### Computed volume per atom and density of states near the Fermi level for crystals with the hcp structure

Below are calculated values for 12 crystals with the hcp structure. The table gives the volume per atom and density of states near the Fermi level, computed with WC in GPAW.

| crystal | volume per atom (Å³) | DOS within 0.2 eV of the Fermi level (states/eV per atom) |
|---|---|---|
| Lu | 27.537 | 1.634 |
| Sn | 26.276 | 0.523 |
| Hf | 21.769 | 0.825 |
| Li | 20.682 | 0.492 |
| Nb | 18.046 | 1.366 |
| Ag | 16.788 | 0.289 |
| Al | 16.441 | 0.409 |
| Re | 14.644 | 0.859 |
| Zn | 14.064 | 0.199 |
| V | 13.451 | 1.728 |
| Cu | 11.518 | 0.325 |
| Ni | 10.523 | 2.003 |

The volume per atom does not follow the density of states near the Fermi level in any clear way here. At the top of the range in volume per atom is Lu, with 27.537 Å³. At the bottom is Ni, with 10.523 Å³.